Crystals that contain zirconium: longitudinal speed of sound, mean nearest-neighbour distance, shear modulus and transverse speed of sound

Below are the longitudinal speed of sound, mean nearest-neighbour distance, shear modulus and transverse speed of sound of 11 crystals that contain zirconium. All values were calculated with r2SCAN in the unnamed code.

| crystal | longitudinal speed of sound (km/s) | mean nearest-neighbour distance (Å) | shear modulus (GPa) | transverse speed of sound (km/s) |
|---|---|---|---|---|
| Zr2Ti2CuAg (P4mm) | 5.034 | 2.7990 | 43.27 | 2.52 |
| Zr6TeSe5 (P-62m) | 5.402 | 2.7496 | 68.08 | 3.08 |
| ZrTiGe (Cmcm) | 5.892 | 2.6747 | 68.74 | 3.29 |
| ZrNiGe (half-Heusler) | 6.023 | 2.5360 | 88.13 | 3.46 |
| Zr3AlN (Cmcm) | 6.795 | 2.3953 | 97.64 | 4.04 |
| BaSrZrTiO6 (I-4) | 7.256 | 2.1432 | 98.58 | 4.15 |
| ZrSi2 (Cmcm) | 7.332 | 2.5715 | 99.25 | 4.51 |
| ZrHfSi4 (P-1) | 6.416 | 2.5571 | 99.26 | 3.93 |
| ZrHfBe10 (P6/mmm) | 7.840 | 2.2375 | 124.98 | 5.07 |
| Zr3HfN4 (P4/mmm) | 7.381 | 2.2676 | 160.35 | 4.26 |
| Zr3Ta5N8 (Amm2) | 6.862 | 2.2169 | 189.99 | 3.96 |

Among these crystals, the transverse speed of sound is highest for ZrHfBe10 (5.07 km/s) and lowest for Zr2Ti2CuAg (2.52 km/s). As a tendency, the transverse speed of sound increases with the longitudinal speed of sound, so crystals with a higher longitudinal speed of sound mostly show a higher transverse speed of sound. Zr3HfN4 and ZrSi2 break the pattern. The longitudinal speed of sound is 7.381 km/s for Zr3HfN4 and 7.332 km/s for ZrSi2, yet the transverse speed of sound of Zr3HfN4, 4.26 km/s, is lower than the 4.51 km/s of ZrSi2.